**Mean nearest-neighbour distance, maximum atomic spin moment and surface energy across films that contain cobalt**

Here you will find 7 films that contain cobalt, each with its mean nearest-neighbour distance, maximum atomic spin moment and surface energy as calculated in VASP at the PBEsol level.

```
crystal,crystal structure,film,mean nearest-neighbour distance (Å),max. spin moment of an atom (μB),surface energy (J/m²)
Fe2Co(100),Fmmm,7.0 Å,2.357,2.902,2.92
Co6Pd(100),C2/m,11.7 Å,2.375,1.967,2.92
Al2CoRu(110),Heusler,4.1 Å,2.500,1.001,2.62
MnGaCo2(110),Heusler,6.0 Å,2.385,3.209,2.44
CoPt(10-10),R-3m,6.2 Å,2.470,1.946,2.28
Co2NiPd(110),Pmmm,4.2 Å,2.399,1.863,2.02
CoAg2Sn2(11-20),P-6m2,4.4 Å,2.642,0.937,1.01
```

Crystals with a larger mean nearest-neighbour distance mostly have a lower surface energy. Al2CoRu(110) and Co2NiPd(110) go against this: Al2CoRu(110) has a mean nearest-neighbour distance of 2.500 Å and Co2NiPd(110) one of 2.399 Å, but the surface energy is 2.62 J/m² for Al2CoRu(110) and 2.02 J/m² for Co2NiPd(110), so that of Al2CoRu(110) is higher.